What this table holds is the mean nearest-neighbour distance, surface energy and density of states near the Fermi level of 11 films that contain zirconium. None of it is measured: every value comes from PBEsol calculations run in the unnamed plane-wave code.

| crystal | crystal structure | film | mean nearest-neighbour distance (Å) | surface energy (J/m²) | DOS within 0.2 eV of the Fermi level (states/eV per atom) |
|---|---|---|---|---|---|
| ZrB2(10-11) | P6/mmm | 10.8 Å | 2.0154 | 3.188 | 0.3 |
| ZrWC2(11-20) | P-6m2 | 6.2 Å | 2.0876 | 3.506 | 0.6 |
| ZrTiN(100) | Cmmm | 6.9 Å | 2.1019 | 2.167 | 0.7 |
| ZrHfCO(11-20) | R3m | 4.9 Å | 2.2026 | 2.851 | 0.6 |
| Zr2AsN(110) | P4/mmm | 10.1 Å | 2.2925 | -0.096 | 0.5 |
| ZrTiSi2(010) | Pmn2_1 | 13.4 Å | 2.5021 | 2.682 | 0.6 |
| Zr2WSi2(100) | P4/mbm | 10.0 Å | 2.5657 | 2.746 | 0.8 |
| ZrPtGe2(100) | Pmn2_1 | 8.1 Å | 2.5914 | 1.373 | 0.5 |
| Zr2Cu(110) | C2/m | 12.0 Å | 2.6215 | 1.890 | 1.1 |
| Zr2Sb(100) | I4/mmm | 4.1 Å | 2.9089 | 1.659 | 1.3 |
| LuZr(010) | Cm | 4.9 Å | 3.0316 | 1.495 | 1.6 |

ZrWC2(11-20) comes out with the highest surface energy in the table, 3.506 J/m², while Zr2AsN(110) has the lowest, -0.096 J/m². On the whole, the higher the surface energy, the smaller the mean nearest-neighbour distance, as a rule rather than without fail. The tendency does not hold for every pair. Zr2Cu(110) has the higher surface energy (1.890 J/m² against -0.096 J/m² for Zr2AsN(110)), yet its mean nearest-neighbour distance of 2.6215 Å is larger than that of Zr2AsN(110), at 2.2925 Å. Comparing Zr2WSi2(100) with ZrTiN(100) gives another case that breaks the pattern, since Zr2WSi2(100) has the higher surface energy, 2.746 J/m² compared with 2.167 J/m², and yet its mean nearest-neighbour distance of 2.5657 Å is larger than the 2.1019 Å of ZrTiN(100).